## Results for crystals of space group I4/mmm: formation energy and density

Listed below are the calculated formation energy and density of 15 crystals of space group I4/mmm. All values come from r2SCAN calculations carried out in VASP 6.6.1.

```
crystal        formation energy (eV/atom)  density (g/cm³)
Hf4CN2                              -1.50             13.3
ThGa2Ru2                            -0.58             10.4
ThSiTe                              -1.01              8.0
Ba3Tl2O6                            -1.98              7.5
Ba2HfO4                             -3.51              7.3
Pb4CCl4                             -0.37              7.2
TiAl4Co6Mo                          -0.38              7.1
MgPb2Te2Se                          -0.68              6.8
Ba2MnCu2Se2O2                       -1.69              6.4
LiCu2N2                              0.37              5.7
BaCu2S2                             -1.12              5.7
GaO                                 -1.71              5.2
Cs5Cd2As3                           -0.29              5.1
Ba2Ti2S5O                           -2.12              4.4
CsO2                                -0.84              4.0
```

Among these crystals, the density of Hf4CN2 is the highest, at 13.3 g/cm³. That of CsO2 is the lowest, at 4.0 g/cm³. No clear connection between the formation energy and the density can be seen among these crystals.

These calculations say nothing about whether each crystal can be made. Some of them exist only on paper.